Calculated volume per atom and density of crystals of space group R3m

Here we look at 14 crystals of space group R3m. Their volume per atom and density, as listed below, are results of calculations with MACE-MPA-0+D3(BJ), performed in MACE. Unlike the other columns, the mean atomic mass does not come from the calculations but from the formula of each crystal.

```
crystal	volume per atom (Å³)	density (g/cm³)	mean atomic mass (u)
Al2CS	15.154	2.686	24.5
GaAlP2	20.200	3.260	39.7
AlGa3P4	20.225	3.695	45.0
GaBP2	15.293	3.868	35.6
NaNbO3	12.851	4.236	32.8
GaInS2	24.276	4.252	62.2
Ga2In2TeS3	25.568	4.813	74.1
AlGa3SbAs3	24.163	5.005	72.8
In4P3N	23.121	5.083	70.8
Ta2WMoO11	16.621	5.446	54.5
MgZn2In2O6	13.009	5.578	43.7
Ga2O3	10.401	5.985	37.5
Bi2Sb2Te3Se3	30.114	7.065	128.1
HfSiC2	13.140	7.285	57.6
```

The volume per atom ranges from 10.401 Å³ for Ga2O3 to 30.114 Å³ for Bi2Sb2Te3Se3. The table suggests a connection between mean atomic mass and volume per atom. Crystals with a higher mean atomic mass usually show a larger volume per atom as well.

Not every crystal fits this picture. For HfSiC2 the mean atomic mass is 57.6 u, which is higher than the 39.7 u of GaAlP2, but for GaAlP2 the volume per atom is 20.200 Å³, and that of HfSiC2, 13.140 Å³, is smaller. A further exception concerns MgZn2In2O6 and GaBP2: MgZn2In2O6 has the higher mean atomic mass (43.7 u against 35.6 u), yet its volume per atom is smaller than that of GaBP2 (13.009 Å³ against 15.293 Å³). The 4 crystals that contain oxygen have a mean volume per atom of 13.220 Å³, while the others have a mean of 21.125 Å³.